Comparison of sheets that contain tellurium by layer spacing, work function, density of states near the Fermi level and energy above the bulk

We calculate layer spacing, work function, density of states near the Fermi level and energy above the bulk for 7 sheets that contain tellurium with rev-vdW-DF2, using VASP 6.6.1, and list them below.

\begin{tabular}{lrrrrr}
\hline
crystal & form & layer spacing (Å) & work function (eV) & DOS within 0.2 eV of the Fermi level (states/eV per atom) & energy above the bulk (J/m²) \\
\hline
CoTe2 & 3 layers & 5.567 & 5.09 & 0.55 & 0.704 \\
PtTe & 4 layers & 6.707 & 4.78 & 0.49 & 0.652 \\
CrTe2 & 2 layers & 6.115 & 5.25 & 0.62 & 0.571 \\
MnFeTe2 & 4 layers & 6.471 & 4.57 & 0.53 & 0.473 \\
In2Te3 & 2 layers & 9.494 & 5.42 & 0.39 & 0.409 \\
HfTaTe4 & 2 layers & 6.738 & 4.69 & 0.52 & 0.405 \\
HfNbTe2Se2 & 2 layers & 6.577 & 4.94 & 0.56 & 0.383 \\
\hline
\end{tabular}

The layer spacing is largest for In2Te3, at 9.494 Å, and smallest for CoTe2, at 5.567 Å. Sorting by density of states near the Fermi level roughly reverses the order by layer spacing: the higher the density of states near the Fermi level, the smaller the layer spacing, on the whole. Exceptions exist, among them CrTe2 and CoTe2. The density of states near the Fermi level of CrTe2 is higher (0.62 states/eV per atom versus 0.55 states/eV per atom), while its layer spacing is larger (6.115 Å versus 5.567 Å).